# Table: ionisation energy, band gap and electron affinity of films with (101) faces

We look at 6 films with (101) faces. Their ionisation energy, band gap and electron affinity were calculated with LDA. The code was VASP. The crystal structures were relaxed beforehand with PBEsol.

<table>
<tr><th>crystal</th><th>crystal structure</th><th>film</th><th>ionisation energy (eV)</th><th>band gap (eV)</th><th>electron affinity (eV)</th></tr>
<tr><td>SrCu2S2(101)</td><td>I4/mmm</td><td>10.7 Å</td><td>4.720</td><td>0.6</td><td>4.093</td></tr>
<tr><td>Bi2SeO2(101)</td><td>I4/mmm</td><td>11.1 Å</td><td>4.837</td><td>1.3</td><td>3.567</td></tr>
<tr><td>GaTlTe2(101)</td><td>I4/mcm</td><td>10.5 Å</td><td>4.864</td><td>0.4</td><td>4.442</td></tr>
<tr><td>TeO2(101)</td><td>P4_12_12</td><td>4.1 Å</td><td>6.066</td><td>2.1</td><td>3.938</td></tr>
<tr><td>TiO2(101)</td><td>P4_2/mnm</td><td>9.9 Å</td><td>7.065</td><td>2.1</td><td>5.013</td></tr>
<tr><td>ZrO2(101)</td><td>P4_2/nmc</td><td>11.8 Å</td><td>7.132</td><td>3.6</td><td>3.559</td></tr>
</table>

- Sort the crystals by ionisation energy. The band gap then mostly rises along the list. So a higher ionisation energy tends to go with a larger band gap.
- Compare GaTlTe2(101) with SrCu2S2(101). GaTlTe2(101) has the higher ionisation energy: 4.864 eV against 4.720 eV. Its band gap is smaller, though: 0.4 eV against 0.6 eV.
- ZrO2(101) has the largest band gap, at 3.6 eV. GaTlTe2(101) has the smallest, at 0.4 eV.
- TiO2(101) and ZrO2(101) have nearly the same ionisation energy: 7.065 eV and 7.132 eV. Their band gap differs clearly: 2.1 eV against 3.6 eV.